## Computed Debye temperature, estimated Vickers hardness, elastic constant C44 and maximum zone-centre phonon frequency without LO shift of crystals of space group P3m1

This entry records Debye temperature, estimated Vickers hardness, elastic constant C44 and maximum zone-centre phonon frequency without LO shift of 8 crystals of space group P3m1. The values were calculated with MACE-MPA-0, using MACE.

```
crystal,elastic Debye temperature (K),estimated Vickers hardness (GPa),C44 (GPa),"max. phonon at Γ, no LO shift (cm⁻¹)"
B2PN,873,13.8,87.16,731
Al3In3As2N4,355,5.8,39.43,693
Ga6As3P2N,300,4.4,30.19,528
Ga2InBSb4,222,3.4,20.28,460
Si3Sn5,202,2.5,14.87,408
Al5BAs6,349,4.8,26.57,408
Ga4In4As5P3,265,4.1,23.90,337
AlGa5Sb3As3,261,4.2,23.84,298
```

The highest maximum zone-centre phonon frequency without LO shift was found for B2PN, at 731 cm⁻¹. The lowest maximum zone-centre phonon frequency without LO shift was that of AlGa5Sb3As3, at 298 cm⁻¹. In most pairs of crystals, the one with the higher elastic constant C44 also had the higher maximum zone-centre phonon frequency without LO shift. Ga4In4As5P3 and Ga2InBSb4 did not fit the tendency. Ga4In4As5P3 had the higher elastic constant C44, 23.90 GPa against 20.28 GPa, and still the lower maximum zone-centre phonon frequency without LO shift, 337 cm⁻¹ against 460 cm⁻¹.